### Calculated values: band gap, mean nearest-neighbour distance and density of crystals that contain oxygen

Here are band gap, mean nearest-neighbour distance and density of 11 crystals that contain oxygen. Every number comes from a rev-vdW-DF2 calculation in VASP.

| crystal | structure | band gap (eV) | mean nearest-neighbour distance (Å) | density (g/cm³) |
|---|---|---|---|---|
| Al2O3 | C2/m | 4.61 | 1.797 | 3.55 |
| V2PbO6 | C2/m | 2.06 | 1.806 | 5.25 |
| PbTiO3 | Amm2 | 1.90 | 1.999 | 8.05 |
| SnPb3O4 | P4mm | 1.04 | 2.302 | 8.41 |
| WMoO6 | P4/n | 0.85 | 1.824 | 5.76 |
| ZnSn7O8 | Cm | 0.49 | 2.138 | 6.22 |
| Cr2SBr2O | Pmm2 | 0.20 | 2.283 | 4.28 |
| Ge2SO | P-4m2 | 0.15 | 2.357 | 4.43 |
| ZnCd2Sn3O6 | P4mm | 0.00 | 2.190 | 5.97 |
| CdCuGe2O4 | P4mm | 0.00 | 2.072 | 6.17 |
| MoO2 | Fd-3m | 0.00 | 2.048 | 6.23 |

Of all entries, SnPb3O4 has the highest density, at 8.41 g/cm³. Al2O3 has the lowest, at 3.55 g/cm³. Knowing the density of a crystal here tells you little about its mean nearest-neighbour distance.